Point defects in crystals that contain indium and their calculated defect formation energy, outward shift of the neighbours and maximum shift of a host atom

The table below lists the defect formation energy, outward shift of the neighbours and maximum shift of a host atom of 6 point defects in crystals that contain indium, all calculated with PET-OMat-S+D3(BJ) in UPET.

| crystal | crystal structure | defect | defect formation energy (eV) | mean outward shift of neighbours (Å) | max. shift of a host atom (Å) |
|---|---|---|---|---|---|
| Sc3InN4 | Pm-3m | In vacancy, cell of 31 atoms | 4.57 | 0.06 | 0.06 |
| YSc2InN4 | I-4m2 | Sc-on-In antisite, cell of 32 atoms | -4.54 | -0.07 | 0.07 |
| Al3In3Sb4As2 | P3m1 | As-on-Sb antisite (site 2 of 4), cell of 48 atoms | -0.40 | -0.13 | 0.15 |
| AlIn3O6 | R3 | Al-on-In antisite (site 1 of 3), cell of 40 atoms | -2.97 | -0.18 | 0.24 |
| AlIn3P4 | Pmm2 | P vacancy (next to 4 In), cell of 31 atoms | 2.05 | -0.23 | 0.28 |
| GaIn4P5 | R3m | P vacancy (site 1 of 5), cell of 29 atoms | 2.04 | -0.25 | 0.26 |

There is a general tendency for the outward shift of the neighbours to be smaller in crystals whose maximum shift of a host atom is larger. The tendency does not hold for every pair. The P vacancy in AlIn3P4 has the larger maximum shift of a host atom (0.28 Å against 0.26 Å for the P vacancy in GaIn4P5), yet its outward shift of the neighbours of -0.23 Å is larger than that of the P vacancy in GaIn4P5, at -0.25 Å.

At one end of the range stands the P vacancy in AlIn3P4, whose maximum shift of a host atom of 0.28 Å is the largest in the table, and at the other end the In vacancy in Sc3InN4, with 0.06 Å. Taken separately, the 3 crystals that contain aluminium average 0.22 Å in maximum shift of a host atom, and the rest average 0.13 Å.

Defect energies are for neutral defects, with the atoms added or removed exchanged with the pure elements.